This table holds calculated density, maximum atomic spin moment and degree of spin polarisation near the Fermi level for 8 crystals of space group R-3m. The method was PBE, run in VASP.

| crystal | density (g/cm³) | max. spin moment of an atom (μB) | degree of spin polarisation (%) |
|---|---|---|---|
| LiNiO2 | 4.7 | 0.77 | 100.0 |
| LaCeH6 | 5.7 | 0.94 | 99.1 |
| In2Co3 | 8.7 | 1.32 | 61.6 |
| MnW3 | 16.8 | 1.69 | 41.8 |
| Co2Cu2Ag | 9.1 | 1.69 | 46.4 |
| Co3Ni3Cu2 | 8.9 | 1.85 | 76.0 |
| PrCuO2 | 5.7 | 1.90 | 100.0 |
| Fe4Pt | 10.9 | 2.73 | 55.2 |

Of all the crystals here, MnW3 has the highest density: 16.8 g/cm³. At the other end sits LiNiO2, with 4.7 g/cm³. Compare the density with the degree of spin polarisation near the Fermi level. In most cases the crystal whose density is higher has the lower degree of spin polarisation near the Fermi level. Compare Co3Ni3Cu2 and In2Co3. Co3Ni3Cu2 has the higher density, 8.9 g/cm³ against 8.7 g/cm³. But its degree of spin polarisation near the Fermi level, 76.0 %, is higher than the 61.6 % of In2Co3.